Debye temperature, maximum zone-centre phonon frequency without LO shift and formation energy of crystals that contain boron

The 16 crystals that contain boron in the table below were treated with PET-OMAD-S in UPET 0.3.1, and their calculated Debye temperature, maximum zone-centre phonon frequency without LO shift and formation energy are listed. The mean atomic mass given in the table is derived from the composition alone and is not a result of the calculations. It should be borne in mind that some of these crystals are purely hypothetical, and calculations of this type do not reveal which of them can be made.

```
crystal            elastic Debye temperature (K)  max. phonon at Γ, no LO shift (cm⁻¹)  formation energy (eV/atom)  mean atomic mass (u)
AlInB4Sb6 (Cm)                               305                                562.87                       0.402                  76.3
Ga3InB2As6 (P3m1)                            330                                595.99                       0.032                  66.3
In2B3As5 (Imm2)                              372                                587.46                       0.139                  63.7
InBP2 (P3m1)                                 407                                692.24                       0.129                  46.9
HfTiB2 (R-3m)                                440                                525.31                      -0.362                  62.0
V2B (CdI2 type)                              472                                651.17                      -0.213                  37.6
Nb2BAs (P6_3/mmc)                            516                                611.39                      -0.735                  67.9
Al5BP6 (Cm)                                  545                                602.79                      -0.425                  27.6
Al2Ga3BN6 (P3m1)                             600                               1092.52                      -0.838                  29.8
HfB2 (P6/mmm)                                655                                764.04                      -1.047                  66.7
GaInB2N4 (I-4)                               771                                845.00                      -0.555                  32.8
GaBN2 (P3m1)                                 800                               1028.44                      -0.580                  27.1
AlGaB2N4 (R3m)                               910                               1150.71                      -0.845                  21.8
B4AsPN2 (P-42m)                              993                                967.51                      -0.184                  22.1
B2PN (Pmn2_1)                               1204                                995.33                      -0.432                  16.7
BN (wurtzite)                               1834                               1129.80                      -1.368                  12.4
```

Values of the Debye temperature range from 305 K for AlInB4Sb6 to 1834 K for BN. The Debye temperature and the maximum zone-centre phonon frequency without LO shift broadly increase together across the table. HfTiB2 and Ga3InB2As6 depart from this pattern: with 440 K against 330 K, HfTiB2 has the higher Debye temperature, yet its maximum zone-centre phonon frequency without LO shift of 525.31 cm⁻¹ is lower than the 595.99 cm⁻¹ found for Ga3InB2As6.